### Mean nearest-neighbour distance and density of states near the Fermi level of crystals of space group I4_1/amd

The table below lists the mean nearest-neighbour distance and density of states near the Fermi level of 9 crystals of space group I4_1/amd, all calculated with HSE06 in the unnamed plane-wave code.

| crystal | mean nearest-neighbour distance (Å) | DOS within 0.2 eV of the Fermi level (states/eV per atom) |
|---|---|---|
| LaGa2 | 2.78 | 0.50 |
| Sn | 3.04 | 0.41 |
| LaSi2 | 2.59 | 0.33 |
| LaGe2 | 2.78 | 0.28 |
| Ti2N | 2.03 | 0.27 |
| MoB | 2.08 | 0.27 |
| WB | 2.10 | 0.24 |
| HfCuN2 | 2.13 | 0.23 |
| NbO2 | 2.00 | 0.18 |

The density of states near the Fermi level and the mean nearest-neighbour distance tend to rise together in this table, although not without exception. Compared with HfCuN2, Ti2N has the higher density of states near the Fermi level (0.27 states/eV per atom against 0.23 states/eV per atom), yet its mean nearest-neighbour distance of 2.03 Å is smaller than the 2.13 Å of HfCuN2.

Of the crystals in the table, LaGa2 has the highest density of states near the Fermi level, at 0.50 states/eV per atom, and NbO2 has the lowest, at 0.18 states/eV per atom. If we pick out the 3 crystals that contain lanthanum, their average density of states near the Fermi level is 0.37 states/eV per atom. For the others, it is 0.27 states/eV per atom.